**Net spin moments per atom outside the frozen 4f shells of crystals of space group Cmcm**

Calculated values of net spin moments per atom outside the frozen 4f shells for 10 crystals of space group Cmcm are collected in the table. The calculations used PBE in VASP. Mean atomic masses are taken from the formula and are not results of the calculations.

```
crystal       mean atomic mass (u)  net moment per atom, without frozen 4f (μB)
Dy2CdFe2Sn3                  113.2                                        0.512
Er3FeGe3                     110.8                                        0.201
Ho2V4Rh                       90.9                                        0.186
Dy2Ga9FeCo2                   80.4                                        0.074
Tm3CoGe3                     111.9                                        0.051
Dy2Ga7Co3Ge2                  81.1                                        0.000
Sm3Fe2Si2Ge                   86.4                                        0.000
Sm2TmFe2Si3                   83.2                                        0.000
NdGa4Co2                      77.3                                        0.000
Nd3Al2Ni2Ge                   84.6                                        0.000
```

On the whole, the crystals with a higher mean atomic mass are also those with a larger net spin moment per atom outside the frozen 4f shells, with some exceptions. Sm3Fe2Si2Ge runs against this: its mean atomic mass is higher than that of Dy2Ga9FeCo2 (86.4 u against 80.4 u), yet its net spin moment per atom outside the frozen 4f shells, 0.000 μB, is smaller than the 0.074 μB of Dy2Ga9FeCo2.

Caution: some of these crystals exist only on paper, and calculations like these cannot tell whether all of them can be made.